**Heat capacity at 300 K and Grüneisen parameter of crystals of three elements**

For each of 12 crystals of three elements, heat capacity at 300 K and Grüneisen parameter are given. These were obtained with PBEsol, run in VASP.

```
crystal                isobaric heat capacity at 300 K (J/(K·mol of atoms))  Grüneisen parameter at 300 K
PdPtSi (half-Heusler)                                                    23                           2.1
Mo6SiGe (Pm-3)                                                           23                           1.8
SrCd2Sb2 (P-3m1)                                                         25                           1.3
SrSb2O6 (P-31m)                                                          19                           0.7
LuHf2B6 (R-3m)                                                           17                           1.3
MoTeS (F-43m)                                                            23                           0.9
In2SbP (R3m)                                                             24                           0.7
NbCoSb (half-Heusler)                                                    25                           1.9
NbGaFe2 (Heusler)                                                        23                           1.7
CaZn2As2 (P-3m1)                                                         24                           1.4
CaFe2As2 (I4/mmm)                                                        23                           1.5
Al3Co2Rh (P-3m1)                                                         22                           1.8
```

The mean Grüneisen parameter is 1.1 for the 4 crystals that contain antimony and 1.6 for all others. No consistent trend links the Grüneisen parameter to the heat capacity at 300 K across these crystals.